For 10 crystals that contain iron, the net spin moment per atom and degree of spin polarisation near the Fermi level have been calculated with r2SCAN, using VASP. The results are collected in the table below. The geometries were not relaxed in the present calculations. They had been relaxed earlier with PBEsol. It should be stated that the mean atomic mass follows from the formula alone and is not a calculated quantity. It should be stated that calculations of this kind do not establish whether all of these crystals can be made, and some of them exist only on paper.

| crystal | net moment per atom (μB) | degree of spin polarisation (%) | mean atomic mass (u) |
|---|---|---|---|
| Fe3Co5 (Pmm2) | 2.01 | 75.2 | 57.78 |
| Fe2Co5Ni (P4/mmm) | 1.89 | 71.8 | 58.13 |
| MnFe3N (P4/mmm) | 2.23 | 58.9 | 47.30 |
| Fe4Ni3 (I4mm) | 1.83 | 57.5 | 57.07 |
| Mn4Al5Fe (P4/mmm) | 1.06 | 50.5 | 41.05 |
| MnFe2Co3Ni2 (Pmmm) | 1.93 | 50.1 | 57.60 |
| Fe2MoB4 (Immm) | 0.28 | 44.7 | 35.84 |
| MnFeCo (I4mm) | 2.36 | 43.5 | 56.57 |
| FeCuBC (Amm2) | 0.49 | 29.9 | 35.55 |
| CaHfFe2O6 (R32) | 0.84 | 29.5 | 42.63 |

Of the crystals in the table, Fe3Co5 has the highest degree of spin polarisation near the Fermi level, at 75.2 %, and CaHfFe2O6 the lowest, at 29.5 %. On the whole, degree of spin polarisation near the Fermi level and mean atomic mass move in the same direction across the table, although individual crystals depart from this. One departure from the trend concerns MnFe3N and MnFe2Co3Ni2. With a degree of spin polarisation near the Fermi level of 58.9 %, MnFe3N lies above MnFe2Co3Ni2 at 50.1 %, but its mean atomic mass, 47.30 u, is lower than that of MnFe2Co3Ni2, 57.60 u. Likewise, Mn4Al5Fe has a higher degree of spin polarisation near the Fermi level than MnFeCo (50.5 % and 43.5 %, respectively), while the mean atomic mass of Mn4Al5Fe, 41.05 u, is lower than the value of 56.57 u found for MnFeCo. An almost identical degree of spin polarisation near the Fermi level, 50.5 % for Mn4Al5Fe and 50.1 % for MnFe2Co3Ni2, does not lead to a similar mean atomic mass. The values are 41.05 u and 57.60 u. Taking separately the 4 crystals that contain cobalt, one obtains a mean degree of spin polarisation near the Fermi level of 60.1 %. The other crystals give a mean of 45.2 %.